The table below lists band gap and volume per atom for 18 crystals of 5 elements, calculated with vdW-DF-cx in SIESTA. The column for mean atomic mass is obtained from the formula of each crystal and not from the calculations.

\begin{tabular}{lrrrr}
\hline
crystal & structure & mean atomic mass (u) & band gap (eV) & volume per atom (Å³) \\
\hline
Li4SiPCN3 & Amm2 & 14.09 & 1.15 & 16.9 \\
LiScNbAlO6 & Pm & 26.78 & 3.69 & 12.3 \\
LiNbAlSbO6 & Pm & 34.46 & 2.76 & 11.9 \\
Rb2KCr2AgO8 & P-3m1 & 39.28 & 2.45 & 16.7 \\
LaYScAlO6 & R3 & 39.57 & 4.32 & 12.4 \\
NaLiTaNbO6 & R3 & 39.98 & 3.02 & 11.5 \\
MgCdGeSnO6 & R3 & 42.40 & 1.20 & 11.4 \\
LiNbAlBiO6 & Pm & 43.18 & 2.64 & 11.9 \\
BaSr2CdFe2O6 & Cm & 52.72 & 0.00 & 14.5 \\
HfWGeSnO8 & Imm2 & 56.81 & 0.00 & 12.3 \\
Ba2SrCdFe2O6 & C2/m & 56.86 & 0.00 & 15.2 \\
ZrHf2TiC2N2 & P3m1 & 68.51 & 0.00 & 11.6 \\
Zr2Hf2TiWN6 & C2 & 71.26 & 0.00 & 11.1 \\
La4Al12CuAgAu2 & I4mm & 72.24 & 0.00 & 20.5 \\
Rb2Ti2Au2PN3 & Fmm2 & 73.36 & 0.87 & 23.6 \\
Zn3Cd3Te2Se2S2 & Pc & 84.22 & 0.78 & 26.5 \\
AlGa2InSb3As & Cm & 90.18 & 0.00 & 29.5 \\
Rb2Hf2Au2PN3 & Fmm2 & 99.49 & 0.87 & 24.8 \\
\hline
\end{tabular}

For the 4 entries that contain niobium, the mean band gap comes to 3.03 eV. The rest of the table averages 0.83 eV. The data indicate that a lower mean atomic mass is usually found alongside a larger band gap.

Compared with BaSr2CdFe2O6, Rb2Ti2Au2PN3 has a larger band gap, 0.87 eV against 0.00 eV. Its mean atomic mass, however, is higher: 73.36 u against 52.72 u. Likewise, Rb2Hf2Au2PN3 has the larger band gap when compared with HfWGeSnO8, with 0.87 eV against 0.00 eV. Its mean atomic mass is nevertheless higher: 99.49 u for Rb2Hf2Au2PN3 and 56.81 u for HfWGeSnO8.